# The formation energy, density and lattice parameter a of crystals of space group R32

The table below gives the formation energy, density and lattice parameter a of 9 crystals of space group R32, calculated with rev-vdW-DF2 in VASP. Mean atomic masses are taken from the formulae and do not come from the calculations.

```
crystal  formation energy (eV/atom)  density (g/cm³)  a (Å)  mean atomic mass (u)
AlBN2                       -1.0162              2.5   4.87                    16
B6PN5                       -0.8881              2.2   4.57                    14
Zn3CO                       -0.1767              5.3   5.47                    45
Zn3CS                        0.0735              5.0   5.96                    48
Ta2WN3                      -1.0026             15.3   5.05                    98
Zn3SeC                       0.1578              5.7   6.11                    57
B6SbN5                      -0.3763              3.1   4.74                    21
ScBN2                       -1.1454              3.0   4.99                    21
FeB2N3                      -0.5239              3.7   4.48                    20
```

The values of lattice parameter a span the interval between FeB2N3, with 4.48 Å, and Zn3SeC, with 6.11 Å. There is a general tendency for a higher mean atomic mass to be accompanied by a larger lattice parameter a. The tendency does not hold for Ta2WN3 and Zn3CS. Here the crystal with the higher mean atomic mass, Ta2WN3 (98 u against 48 u), has the smaller lattice parameter a (5.05 Å against 5.96 Å). The 3 crystals that contain carbon have a mean lattice parameter a of 5.85 Å, against 4.78 Å for the rest.